We run PBEsol calculations in VASP on 12 crystals that contain aluminium and collect their density, formation energy, density of states near the Fermi level and volume per atom in the table below.

| crystal | structure | density (g/cm³) | formation energy (eV/atom) | DOS within 0.2 eV of the Fermi level (states/eV per atom) | volume per atom (Å³) |
|---|---|---|---|---|---|
| AlWN2 | P-3m1 | 10.796 | -0.7816 | 0.2 | 9.2 |
| AlFeCo2 | P4/mmm | 7.498 | -0.3187 | 0.4 | 11.1 |
| AlInAu2O4 | R-3m | 9.755 | -1.4182 | 0.1 | 12.8 |
| Al2CuIr | Cmme | 9.700 | -0.6702 | 0.1 | 13.3 |
| Al2CoPt3 | P4mm | 14.251 | -0.6442 | 0.7 | 13.6 |
| AlRu | R-3m | 7.714 | -0.3380 | 0.7 | 13.8 |
| Al2Ir | I4/mmm | 9.637 | -0.7009 | 0.3 | 14.1 |
| Al4Rh3 | I4/mmm | 6.779 | -0.9127 | 0.4 | 14.6 |
| Al4Rh3 | Cm | 6.714 | -0.7539 | 0.4 | 14.7 |
| TbZn2Al | Heusler | 7.453 | -0.3483 | 1.9 | 17.6 |
| SrAl2Ag2 | I4/mmm | 5.459 | -0.2476 | 0.5 | 21.7 |
| BaAl2 | P4/nmm | 3.720 | -0.2387 | 0.3 | 28.5 |

- If we compare any two crystals, the one with the higher density most often has the smaller volume per atom.
- Compare Al2CoPt3 with AlFeCo2. With 14.251 g/cm³ against 7.498 g/cm³, Al2CoPt3 has the higher density, yet its volume per atom of 13.6 Å³ comes out larger than the 11.1 Å³ we find for AlFeCo2.
- Al2CoPt3 wins on density over AlFeCo2 despite its larger volume per atom, because its atoms weigh more on average (116 u against 50 u). Density is mean atomic mass divided by volume per atom, and here the mass wins.
- If we scan the density column, Al2CoPt3 comes out on top and BaAl2 ends up at the bottom.